Mean nearest-neighbour distance, Young's modulus and Poisson's ratio of crystals that contain indium: calculated values

Listed below are 19 crystals that contain indium with their mean nearest-neighbour distance, Young's modulus and Poisson's ratio, calculated in the unnamed plane-wave code at the r2SCAN+rVV10 level. Calculations of this kind do not show whether all of these crystals can be made. Some exist only on paper.

```
crystal                    mean nearest-neighbour distance (Å)  Young's modulus (GPa)  Poisson's ratio
AlInBiAs (R3m)                                            2.57                  66.34             0.29
In4TeSe2S (P3m1)                                          2.67                  38.23             0.27
In4As3P (Amm2)                                            2.59                  77.29             0.29
InGe2SbS5 (P3m1)                                          2.58                  48.50             0.29
GaInAs2 (Amm2)                                            2.50                  91.97             0.27
In2AsP (P3m1)                                             2.57                  79.28             0.30
In2SbP (P3m1)                                             2.62                  64.96             0.30
GaIn3Se3S (Pm)                                            2.52                  42.70             0.26
Ga3InTeSe3 (P3m1)                                         2.53                  44.24             0.25
In3As2P (Imm2)                                            2.58                  78.50             0.29
GaInCu2Se4 (I-42m)                                        2.43                  71.36             0.33
GaInAs2 (P-4m2)                                           2.51                  91.52             0.27
AlInBiP (R3m)                                             2.50                  70.69             0.29
AlInO3 (cubic perovskite)                                 1.98                 272.59             0.28
GaInAs2 (R3m)                                             2.49                  90.17             0.27
InGe2BiS5 (P3m1)                                          2.60                  42.23             0.32
Sc3InN4 (Pmmm)                                            2.25                 353.31             0.22
GaIn3Se3S (P3m1)                                          2.57                  41.62             0.26
InAgO2 (R-3m)                                             2.10                  83.71             0.39
```

The Young's modulus is highest for Sc3InN4, at 353.31 GPa, and lowest for In4TeSe2S, at 38.23 GPa. Crystals with a larger mean nearest-neighbour distance tend to have a lower Young's modulus. Compared with GaIn3Se3S (Pm), In4As3P has a larger mean nearest-neighbour distance (2.59 Å against 2.52 Å) but a Young's modulus that is higher (77.29 GPa against 42.70 GPa). This pair runs against the tendency.